We calculated the Young's modulus, Poisson's ratio and elastic constant C11 of 10 crystals of space group R3m that contain sulfur. The method was PET-OMat-S, and the program was UPET. The results are in the table.

```
crystal      Young's modulus (GPa)  Poisson's ratio  C11 (GPa)
NaZrS2                          77             0.28        112
Zn5Cd2Te6S                      46             0.31         64
NaSbSeS                         53             0.27         77
ZnAlSbS                         67             0.27         84
Cu4Se3C4SN4                     44             0.33         51
CuGeTeS                         49             0.38         86
CdHgS2                          46             0.35         80
Be4CdTeS4                       74             0.29        133
Mg2Cd3SeS4                      48             0.35         80
Zn3CdHgS5                       65             0.32         90
```

The Young's modulus ranged from 44 GPa for Cu4Se3C4SN4 to 77 GPa for NaZrS2. We saw a tendency in the table. Where the elastic constant C11 was higher, the Young's modulus was mostly higher too. CdHgS2 went against this. Its elastic constant C11 was higher than that of NaSbSeS (80 GPa against 77 GPa). Yet its Young's modulus was lower: 46 GPa against 53 GPa.